## Crystals that contain titanium: density of states near the Fermi level and Fermi velocity

For each of 11 crystals that contain titanium, the table gives density of states near the Fermi level and Fermi velocity. These are PBE results obtained with Elk. All crystal structures come from a prior relaxation with r2SCAN.

```
crystal          DOS within 0.2 eV of the Fermi level (states/eV per atom)  mean Fermi velocity (×10⁵ m/s)
Ti2N (R-3m)                                                          0.836                            2.92
TiCd (R-3m)                                                          0.915                            2.85
TiAl2Ag (P3m1)                                                       0.924                            2.37
TiAl2W (Pmmm)                                                        0.522                            4.18
TiPd (Pmma)                                                          1.181                            2.89
TiTaCN (P4/mmm)                                                      0.348                            7.90
TiNbCN (P4/mmm)                                                      0.373                            7.41
TiNbC (R3m)                                                          0.752                            3.25
TiIn2Ag (P3m1)                                                       0.753                            2.65
TiNbGe2 (Cmmm)                                                       0.551                            4.09
TiN (rock salt)                                                      0.420                            7.08
```

The table shows a tendency toward a lower density of states near the Fermi level in crystals with a higher Fermi velocity. TiPd and TiIn2Ag depart from this. The Fermi velocity of TiPd is higher (2.89 ×10⁵ m/s against 2.65 ×10⁵ m/s), but its density of states near the Fermi level is higher (1.181 states/eV per atom against 0.753 states/eV per atom). For Ti2N and TiPd, Fermi velocity is almost the same (2.92 ×10⁵ m/s, 2.89 ×10⁵ m/s), while density of states near the Fermi level is clearly not (0.836 states/eV per atom, 1.181 states/eV per atom).